Here are 7 films with (001) faces that contain germanium, each with its work function and density of states near the Fermi level as calculated by r2SCAN. The calculations were run in GPAW 26.7.0. The atomic positions and cell shapes come from an earlier relaxation with PBEsol, a different method from the one used for the values themselves.

```
crystal          crystal structure                     film  work function (eV)  DOS within 0.2 eV of the Fermi level (states/eV per atom)
TiSiGe(001)                   C2/c                    6.5 Å               3.971                                                       0.87
TiGe2(001)                       –  11 Å, Ti at the surface               4.103                                                       0.65
MoGe2(001)                       –   8 Å, Ge at the surface               4.522                                                       0.57
RhGe(001)                    P2_13                    9.7 Å               4.542                                                       0.50
WGe2(001)                   I4/mmm                   12.3 Å               4.591                                                       0.59
WSiGe(001)                       –   8 Å, Ge at the surface               4.624                                                       0.50
NiPd2IrGe2(001)              P-4m2                   19.1 Å               4.707                                                       0.40
```

As a rule of thumb, the work function runs against the density of states near the Fermi level here. A crystal whose density of states near the Fermi level is higher mostly has a work function that is smaller. The tendency does not hold everywhere. Compared with MoGe2(001), WGe2(001) has a higher density of states near the Fermi level (0.59 states/eV per atom against 0.57 states/eV per atom) but a larger work function (4.591 eV against 4.522 eV). The work function ranges from 3.971 eV for TiSiGe(001) up to 4.707 eV for NiPd2IrGe2(001).